We calculated the band gap, surface energy and mean nearest-neighbour distance of 12 films with (11-20) faces that contain nitrogen with r2SCAN, using the unnamed code, and collected the results in the table below.

| crystal | crystal structure | film | band gap (eV) | surface energy (J/m²) | mean nearest-neighbour distance (Å) |
|---|---|---|---|---|---|
| Li5NCl2(11-20) | R-3m | 7.2 Å | 2.029 | 0.51 | 2.09 |
| NbWCN(11-20) | P3m1 | 7.3 Å | 0.000 | 3.48 | 2.11 |
| ScAlGaN3(11-20) | P3m1 | 6.4 Å | 2.304 | 1.70 | 1.89 |
| YScInN3(11-20) | P3m1 | 10.1 Å | 1.298 | 2.15 | 2.18 |
| NbMoN2(11-20) | P-6m2 | 4.3 Å | 0.000 | 2.57 | 2.09 |
| ZrV2CN2(11-20) | P3m1 | 7.6 Å | 0.000 | 2.26 | 1.96 |
| Ti2CN(11-20) | R-3m | 9.0 Å | 0.000 | 3.44 | 2.05 |
| In3P2N(11-20) | P3m1 | 5.9 Å | 0.772 | 0.68 | 2.32 |
| TiW2CN2(11-20) | P-6m2 | 8.6 Å | 0.000 | 3.50 | 2.09 |
| WN(11-20) | WC type | 7.2 Å | 0.000 | 1.93 | 2.13 |
| Al2In2P3N(11-20) | P3m1 | 7.7 Å | 1.464 | 0.72 | 2.25 |
| AlGaAsN(11-20) | P3m1 | 5.4 Å | 0.859 | 0.45 | 1.99 |

On the whole, the band gap goes down as the surface energy goes up: where the surface energy is higher, the band gap is mostly smaller. One exception is ScAlGaN3(11-20) compared with AlGaAsN(11-20): ScAlGaN3(11-20) has the higher surface energy of the two (1.70 J/m² against 0.45 J/m²), yet its band gap is larger (2.304 eV against 0.859 eV). The 4 crystals that contain carbon have a mean surface energy of 3.17 J/m², compared with 1.34 J/m² for the others. The highest surface energy in the table belongs to TiW2CN2(11-20) (3.50 J/m²), and the lowest to AlGaAsN(11-20) (0.45 J/m²).